## Calculated elastic constant C12 and elastic constant C33 of crystals of space group R3

We calculate the elastic constant C12 and elastic constant C33 of 15 crystals of space group R3 with PET-MAD-S 1.6, using UPET 0.3.1, and collect the results in the table below.

| crystal | C12 (GPa) | C33 (GPa) |
|---|---|---|
| Li3SI | 13.6 | 45.0 |
| Na7Pt4Sb | 18.3 | 42.0 |
| ZrCdAu6Se6 | 24.2 | 65.7 |
| Li2HfWSe6 | 25.5 | 84.7 |
| AlGa5As6 | 43.1 | 144.9 |
| Pt4Pb7Sb | 68.8 | 107.7 |
| ScAlGa2S6 | 74.3 | 149.4 |
| Na2TaVO6 | 88.0 | 201.0 |
| Mg2VBO6 | 91.7 | 249.5 |
| Ge3Sn3N8 | 93.1 | 311.8 |
| Ru4GeSn3 | 97.7 | 249.0 |
| Ga3Pd4Si | 106.4 | 222.4 |
| Zr3Si3N8 | 107.8 | 371.2 |
| Ru4Si3Ge | 111.3 | 278.8 |
| ScGaO3 | 138.9 | 251.1 |

Crystals with a higher elastic constant C12 mostly have a higher elastic constant C33 as well. A comparison of Ga3Pd4Si and Mg2VBO6 runs against this tendency. Ga3Pd4Si has the higher elastic constant C12 of the two (106.4 GPa against 91.7 GPa), while its elastic constant C33 (222.4 GPa) is lower than that of Mg2VBO6 (249.5 GPa). ScGaO3 and Ge3Sn3N8 also depart from the tendency. ScGaO3 has the higher elastic constant C12 of the two, at 138.9 GPa against 93.1 GPa, yet its elastic constant C33 of 251.1 GPa is lower than the 311.8 GPa of Ge3Sn3N8.